### Mean nearest-neighbour distance, formation energy and density in a set of crystals of three elements

Using PBEsol in VASP 6.6.1, the mean nearest-neighbour distance, formation energy and density were calculated for 11 crystals of three elements, and these values make up the table below. The column for mean atomic mass follows from the formula alone and is therefore not a calculated result.

| crystal | structure | mean nearest-neighbour distance (Å) | formation energy (eV/atom) | mean atomic mass (u) | density (g/cm³) |
|---|---|---|---|---|---|
| TiP2S6 | Fdd2 | 2.067 | -0.61 | 34 | 2.2 |
| Li7SbO6 | R3 | 1.921 | -1.93 | 19 | 3.4 |
| MnCuF4 | Cmmm | 1.979 | -1.94 | 32 | 4.6 |
| AlAg2F5 | P4/mmm | 2.015 | -2.16 | 42 | 5.1 |
| Ge2SnN4 | Pm | 1.866 | -0.03 | 46 | 5.6 |
| Cu2GeSe3 | Cc | 2.373 | -0.23 | 73 | 5.7 |
| Ge3Sn4C | P-43m | 2.413 | 0.35 | 88 | 5.9 |
| Ni3IrSi8 | P4/mmm | 2.345 | -0.50 | 49 | 6.1 |
| Ge3SnTe4 | Pm | 2.861 | -0.13 | 106 | 6.4 |
| SrCo2As2 | I4/mmm | 2.483 | -0.65 | 71 | 6.8 |
| FePtSi2 | P2_1 | 2.400 | -0.54 | 77 | 10.4 |

In most cases, the crystals with a larger mean nearest-neighbour distance are also the ones whose mean atomic mass is higher, so the two properties tend to rise together. An example that breaks the trend is TiP2S6, whose mean nearest-neighbour distance of 2.067 Å is larger than the 1.866 Å of Ge2SnN4, but whose mean atomic mass of 34 u is lower than the 46 u of Ge2SnN4.

Another case that goes against the trend involves SrCo2As2 and FePtSi2, where the mean nearest-neighbour distance of SrCo2As2 (2.483 Å) is larger than that of FePtSi2 (2.400 Å), while the mean atomic mass of SrCo2As2, at 71 u, is lower than that of FePtSi2, at 77 u. At 2.861 Å, the mean nearest-neighbour distance of Ge3SnTe4 is the largest in the table, whereas Ge2SnN4 has the smallest mean nearest-neighbour distance, with 1.866 Å.